We ran PBEsol calculations in the unnamed plane-wave code for 11 films that contain phosphorus. The table shows the resulting surface energy, minimum direct gap and mean nearest-neighbour distance.

```
crystal	crystal structure	film	surface energy (J/m²)	minimum direct gap (eV)	mean nearest-neighbour distance (Å)
Al3GaP2N2(11-20)	P3m1	3.5 Å	0.496	2.62	1.983
AlInP2(11-20)	P3m1	18.0 Å	0.697	1.54	2.399
GaIn2P3(11-20)	P3m1	8.1 Å	0.678	1.45	2.428
In3AsP2(11-20)	P3m1	8.4 Å	0.613	1.12	2.540
In3P2N(11-20)	P3m1	7.9 Å	0.534	0.82	2.314
Ga2In3As3P2(11-20)	R3m	6.2 Å	0.637	0.63	2.467
AlGa3InP5(11-20)	R3m	5.9 Å	0.877	0.57	2.356
In5As4P(100)	I-4	19.1 Å	0.792	0.56	2.598
Ga5AsP3N(100)	Imm2	7.5 Å	0.776	0.44	2.221
NiP2(001)	Pa-3	5.4 Å	1.152	0.43	2.134
GaInP2(110)	Pmn2_1	3.6 Å	0.779	0.43	2.316
```

As a rule, a larger minimum direct gap comes with a lower surface energy. There may be exceptions. Compare AlInP2(11-20) (minimum direct gap 1.54 eV, surface energy 0.697 J/m²) with In3P2N(11-20) (minimum direct gap 0.82 eV, surface energy 0.534 J/m²). AlInP2(11-20) has the larger minimum direct gap, yet the higher surface energy. Group the crystals by whether they contain aluminium. The 3 that do have a mean minimum direct gap of 1.58 eV. Those that do not have a mean of 0.73 eV.